Here you will find 13 crystals that contain tantalum, each with its transverse speed of sound and formation energy. None of these values are measured. They come from SevenNet-l3i5 calculations run in SevenNet. Whether all of these crystals can be made is not something these calculations show. A few of them exist only on paper.

```
crystal             transverse speed of sound (km/s)  formation energy (eV/atom)
TaPb2AsS6 (C2/m)                                 1.6                     −0.4782
Rb3KTa4O12 (Cm)                                  2.1                     −2.6340
Ta6AlSi (Pm-3)                                   2.2                     −0.1993
LiScTaS4 (P2/m)                                  2.3                     −1.3879
Cs2TaNbO6 (Pmm2)                                 2.3                     −2.4817
YTiTa2O8 (C2)                                    2.5                     −2.9693
TaNb5Fe7 (R3m)                                   2.6                     −0.1822
HfTa3O8 (C2/m)                                   2.7                     −2.7674
SrTa2PbO6 (Fm-3m)                                2.7                     −2.4673
LiTa2AgO6 (R32)                                  3.0                     −2.3243
BaTaNO2 (P4mm)                                   3.1                     −2.3253
HfTiTaNbO8 (Cmm2)                                3.2                     −2.8823
ZrTa2Si9C12 (P31m)                               4.2                     −0.1325
```

The formation energy and the transverse speed of sound do not follow each other in any clear way here. The highest transverse speed of sound here is that of ZrTa2Si9C12, 4.2 km/s, and the lowest is that of TaPb2AsS6, 1.6 km/s.